Calculated degree of spin polarisation near the Fermi level, net spin moment per atom and density of states near the Fermi level of crystals of space group Fm-3m

The table lists the degree of spin polarisation near the Fermi level, net spin moment per atom and density of states near the Fermi level of 7 crystals of space group Fm-3m, calculated with AM05 in SIESTA 5.4.2. The crystal structures had been relaxed beforehand with PBEsol. Unlike the other values, the mean atomic mass was not calculated but taken from the formula.

| crystal | degree of spin polarisation (%) | net moment per atom (μB) | DOS within 0.2 eV of the Fermi level (states/eV per atom) | mean atomic mass (u) |
|---|---|---|---|---|
| MnFePt6 | 3.0 | 1.1 | 0.883 | 160.2 |
| MnFePd6 | 17.7 | 1.1 | 0.785 | 93.7 |
| Sr2HgOsO6 | 94.0 | 0.2 | 0.440 | 66.2 |
| Ni7Cu | 73.6 | 0.5 | 1.439 | 59.3 |
| CoNi7 | 80.5 | 0.7 | 1.563 | 58.7 |
| MnFeNi6 | 26.9 | 1.2 | 0.822 | 57.9 |
| Sr2CdOsO6 | 86.4 | 0.2 | 0.409 | 57.4 |

A higher degree of spin polarisation near the Fermi level mostly goes with a smaller net spin moment per atom. The tendency does not hold for MnFeNi6 compared with MnFePt6. With degree of spin polarisation near the Fermi level values of 26.9 % and 3.0 %, their net spin moments per atom are 1.2 μB and 1.1 μB, so the net spin moment per atom of MnFeNi6 is larger. If the table is divided, the 3 crystals that contain iron give a mean net spin moment per atom of 1.1 μB, and the others give 0.4 μB.